Table of ionisation energy, minimum direct gap and electron affinity for films that contain germanium

Below are the ionisation energy, minimum direct gap and electron affinity of 8 films that contain germanium. These were computed, not measured. We used PBE as run in CP2K 2026.2. The geometries came from an earlier relaxation with PBEsol.

| crystal | crystal structure | film | ionisation energy (eV) | minimum direct gap (eV) | electron affinity (eV) |
|---|---|---|---|---|---|
| SiGeO4(001) | P-42_1m | 5.6 Å | 8.02 | 3.12 | 5.15 |
| CaLi2GeO4(100) | I-42m | 10.3 Å | 6.97 | 3.60 | 3.37 |
| Si2GeC(100) | Pmn2_1 | 10.1 Å | 5.00 | 0.72 | 4.70 |
| ZrGeO4(100) | I-4m2 | 5.7 Å | 6.30 | 2.76 | 3.67 |
| LiGeBO4(100) | I-4 | 6.8 Å | 5.88 | 2.48 | 3.40 |
| GeSnTe2(11-20) | R3m | 8.6 Å | 4.16 | 0.51 | 3.75 |
| Si5Ge(010) | Imm2 | 5.8 Å, H-capped | 4.76 | 1.63 | 3.13 |
| Ge2Sb2Te5(010) | Cm | 12.0 Å | 4.55 | 0.41 | 4.14 |

The minimum direct gap ranged from 0.41 eV for Ge2Sb2Te5(010) to 3.60 eV for CaLi2GeO4(100). A higher ionisation energy generally went with a larger minimum direct gap. This was a tendency, not a strict rule. Compare SiGeO4(001) with CaLi2GeO4(100). The ionisation energy of SiGeO4(001) was 8.02 eV, that of CaLi2GeO4(100) was 6.97 eV. The minimum direct gap came to 3.12 eV and 3.60 eV. So the minimum direct gap of SiGeO4(001) was smaller, against the tendency. The 4 crystals that contain oxygen had a mean minimum direct gap of 2.99 eV. The others averaged 0.82 eV.